# Computed density and mean nearest-neighbour distance for crystals that contain hafnium

For 12 crystals that contain hafnium, we calculated the density and mean nearest-neighbour distance with PBEsol, using Quantum ESPRESSO. The results are collected in the table below. The mean atomic mass is not produced by the calculations but is fixed by the formula.

| crystal | structure | density (g/cm³) | mean atomic mass (u) | mean nearest-neighbour distance (Å) |
|---|---|---|---|---|
| HfPb | CsCl type | 14.2 | 192.8 | 3.09 |
| HfTlIrRu | F-43m | 16.8 | 169.0 | 2.79 |
| HfRh | CsCl type | 13.9 | 140.7 | 2.80 |
| Hf2WC3 | I4/mmm | 13.9 | 96.1 | 2.21 |
| SrZrHfPbO6 | I-4 | 8.0 | 66.1 | 2.18 |
| La4Hf3TiO14 | R-3m | 7.6 | 62.0 | 2.11 |
| Sr3HfSnO7 | I4mm | 6.5 | 56.0 | 2.16 |
| ZrHf2VO8 | Cmmm | 7.4 | 52.3 | 2.00 |
| Zr2HfO6 | P-3m1 | 7.9 | 50.8 | 2.18 |
| HfV2WO8 | Pmmm | 7.5 | 49.4 | 1.96 |
| Zr3HfO8 | Pmmm | 7.4 | 48.3 | 2.19 |
| SrMgHfTiO6 | Pmmm | 5.8 | 43.4 | 2.12 |

Looking at the mean nearest-neighbour distance, the largest value belongs to HfPb (3.09 Å) and the smallest to HfV2WO8 (1.96 Å). Crystals with a higher density mostly show a larger mean nearest-neighbour distance too, although not every pair need follow this. The trend does not hold for HfV2WO8 and Sr3HfSnO7. Although the density of HfV2WO8 is higher (7.5 g/cm³ versus 6.5 g/cm³), its mean nearest-neighbour distance (1.96 Å) is smaller than that of Sr3HfSnO7 (2.16 Å).